The table covers 17 point defects in crystals that contain oxygen. For each one it lists the maximum atomic spin moment and gap between filled and empty levels, as calculated in VASP with PBE0. The crystal structures were relaxed beforehand with a different method, PBE.

```
crystal,crystal structure,defect,max. spin moment of an atom (μB),gap between filled and empty levels (eV)
ScAlMgO4,R3m,"Ti-doped, +0.5% biaxial strain in the (0001) plane, cell of 28 atoms",0.87,0.00
LiTaO3,R3c,12.5% Hf,0.15,0.00
Mg2GeO4,P-3m1,"Mg vacancy (site 2 of 2), cell of 27 atoms",0.30,0.00
MgO,rock salt,"As-doped, cell of 54 atoms",0.36,0.00
ZrO2,P4_2/nmc,"Sc-doped, cell of 24 atoms",0.08,0.00
Li2CuO2,Immm,25% F,0.35,1.09
PbCO4,I4_1md,"Pb vacancy, cell of 23 atoms",0.45,1.20
AlInO3,P6_3/mmc,"Al vacancy, cell of 29 atoms",0.65,1.39
GeO2,Cmmm,"25% B, +0.75% biaxial strain in the (110) plane",0.52,1.42
NaNO3,R32,"Si-doped, cell of 45 atoms",0.30,1.61
Ba3SrNb2O9,P-3m1,"Mo-doped, cell of 30 atoms",0.79,1.89
BiFeO3,R3c,"F interstitial, cell of 31 atoms",4.16,1.93
Co3O4,Fd-3m,"N interstitial, cell of 29 atoms",2.78,2.53
ZnCr2O4,I4_1/amd,"N-doped, cell of 28 atoms",2.92,2.58
Hf2SiGeO8,I-4,"Ta-doped, cell of 24 atoms",0.77,2.88
ZnSb2O4,P4_2/mbc,"Mn-doped, cell of 28 atoms",4.55,3.16
TiSiO4,Cmmm,"V-doped, cell of 24 atoms",0.94,3.40
```

As a rule, the crystals with a larger maximum atomic spin moment also have a larger gap between filled and empty levels, though the rule is not strict. The tendency does not hold everywhere. Take Ti-doped ScAlMgO4 and Si-doped NaNO3: Ti-doped ScAlMgO4 has the larger maximum atomic spin moment, 0.87 μB against 0.30 μB, but its gap between filled and empty levels of 0.00 eV is smaller than the 1.61 eV of Si-doped NaNO3. Among the crystals that contain magnesium, of which there are 3, the gap between filled and empty levels averages 0.00 eV. The rest of the table averages 1.79 eV.